For this report, the lattice parameter c and mean nearest-neighbour distance of 12 crystals of space group P2/c that contain oxygen were calculated with MACE-MPA-0 using MACE 0.3.16, and the results are collected in the following table.

| crystal | c (Å) | mean nearest-neighbour distance (Å) |
|---|---|---|
| ZrHfO4 | 6.07 | 2.0777 |
| LaTaO4 | 5.50 | 2.0168 |
| LaNbO4 | 5.57 | 2.0149 |
| GdTaO4 | 5.39 | 1.9982 |
| YNbO4 | 5.39 | 1.9945 |
| DyNbO4 | 5.38 | 1.9933 |
| LuNbO4 | 5.29 | 1.9825 |
| ScNbO4 | 5.15 | 1.9660 |
| ZnTeO4 | 5.12 | 1.9443 |
| NbGeO4 | 4.98 | 1.9425 |
| ZnWO4 | 5.06 | 1.9197 |
| MnMoO4 | 5.12 | 1.9086 |

In most cases, the crystals with a larger lattice parameter c are also the ones whose mean nearest-neighbour distance is larger, so the two properties tend to rise together. When MnMoO4 and NbGeO4 are compared, the tendency is reversed: MnMoO4 has the larger lattice parameter c, 5.12 Å against 4.98 Å, yet its mean nearest-neighbour distance is smaller, 1.9086 Å against 1.9425 Å. The two ends of the range of lattice parameter c are ZrHfO4, with the largest lattice parameter c of 6.07 Å, and NbGeO4, with the smallest lattice parameter c of 4.98 Å.